Calculated distance to the site's neighbours and change in volume per atom of point defects in crystals that contain aluminium

I used VASP 6.6.1 with r2SCAN to calculate the distance to the site's neighbours and change in volume per atom for 12 point defects in crystals that contain aluminium. The table gives the values I obtained.

| crystal | crystal structure | defect | mean distance to neighbours (Å) | change in volume (%) |
|---|---|---|---|---|
| AlCo | CsCl type | Pb-doped, cell of 32 atoms | 2.54 | 3.14 |
| BaAl9Fe2 | P6/mmm | 25% Au | 2.61 | 3.13 |
| AlCu | NiAs type | 5.56% Au | 2.72 | 1.58 |
| Nb3Al | Pm-3n | 25% Mg | 2.96 | 1.39 |
| GaAlP2 | R3m | Cd-doped, cell of 32 atoms | 2.52 | 1.25 |
| AlAg4 | R-3m | 3.57% In | 2.92 | 0.98 |
| AlCuO2 | R-3m | Mn-doped, cell of 28 atoms | 1.91 | 0.84 |
| AlCu2Ag | Pm | 12.5% Au | 2.73 | 0.02 |
| Al2PN | R-3m | C-doped, cell of 28 atoms | 2.11 | −0.15 |
| MgAl2C2 | P-3m1 | Li-doped, cell of 45 atoms | 2.63 | −0.21 |
| Ti4AlN3 | P6_3/mmc | 25% Ga | 2.88 | −0.23 |
| ScAl3 | Cu3Au type | 25% Ti | 2.84 | −2.62 |

I found the largest distance to the site's neighbours for Nb3Al with 25% Mg, at 2.96 Å, while the smallest belongs to Mn-doped AlCuO2, at 1.91 Å. Comparing the change in volume per atom with the distance to the site's neighbours, I did not see a consistent pattern in these crystals.